The volume per atom, density and minimum direct gap given here for 7 crystals that contain sulfur are computed values. They come from vdW-DF-cx calculations carried out with SIESTA. Unlike the other columns, the mean atomic mass is not computed. It is fixed by the composition.

```
crystal	structure	volume per atom (Å³)	density (g/cm³)	mean atomic mass (u)	minimum direct gap (eV)
GaInS2	R3m	24.06	4.29	62.17	0.9
In2CdS4	I-4	25.01	4.46	67.18	1.4
TaAgS3	R3c	19.75	6.47	77.00	0.9
LiTaCu2S4	P-42m	22.47	4.09	55.40	2.2
ZrHfSe3S3	Pm	21.58	5.80	75.35	0.3
ZnCdSeS	R3m	24.22	4.95	72.21	1.2
LiTaS3	R3c	18.68	5.05	56.81	0.8
```

The minimum direct gap of LiTaCu2S4 is the largest in this set, at 2.2 eV. At the other end, ZrHfSe3S3 has a minimum direct gap of 0.3 eV. Crystals with a higher density tend to have a smaller minimum direct gap. The trend is not strict. Compare TaAgS3 with LiTaS3. The density is 6.47 g/cm³ for TaAgS3 and 5.05 g/cm³ for LiTaS3. The minimum direct gap, however, is 0.9 eV for TaAgS3 and 0.8 eV for LiTaS3, so that of TaAgS3 is larger.